Calculated density of states near the Fermi level and formation energy for crystals that contain niobium

The following table holds calculated values of the density of states near the Fermi level and formation energy for 9 crystals that contain niobium. The calculations were done with PBEsol in VASP. The mean atomic mass is not a result of the calculations but follows directly from the formula.

| crystal | DOS within 0.2 eV of the Fermi level (states/eV per atom) | mean atomic mass (u) | formation energy (eV/atom) |
|---|---|---|---|
| TaNbIr6 (P-6m2) | 0.4 | 178.40 | -0.66 |
| ZrTa2NbSi2 (Fmm2) | 0.6 | 100.37 | -0.66 |
| NbRu2 (cubic Laves) | 1.2 | 98.35 | -0.02 |
| HfNbPb2O6 (R3m) | 0.4 | 78.18 | -2.35 |
| NbVSe4 (Cmmm) | 0.7 | 76.62 | -0.62 |
| TaNb2CN2 (I4mm) | 0.4 | 67.80 | -1.01 |
| NbP (P6_3/mmc) | 0.5 | 61.94 | -0.58 |
| Zr2HfNb2N5 (Cm) | 0.3 | 61.68 | -1.68 |
| Zr2HfNb2N5 (Immm) | 0.4 | 61.68 | -1.67 |

A tendency can be seen for the formation energy to be higher where the density of states near the Fermi level is higher. This does not hold for ZrTa2NbSi2 and NbP. The density of states near the Fermi level of ZrTa2NbSi2 is higher (0.6 states/eV per atom against 0.5 states/eV per atom), but its formation energy is lower, at -0.66 eV/atom against -0.58 eV/atom. The highest formation energy in the table is found for NbRu2 (-0.02 eV/atom), and the lowest for HfNbPb2O6 (-2.35 eV/atom). A mean formation energy of -1.90 eV/atom is found for the 3 crystals that contain hafnium, compared with -0.59 eV/atom for the rest.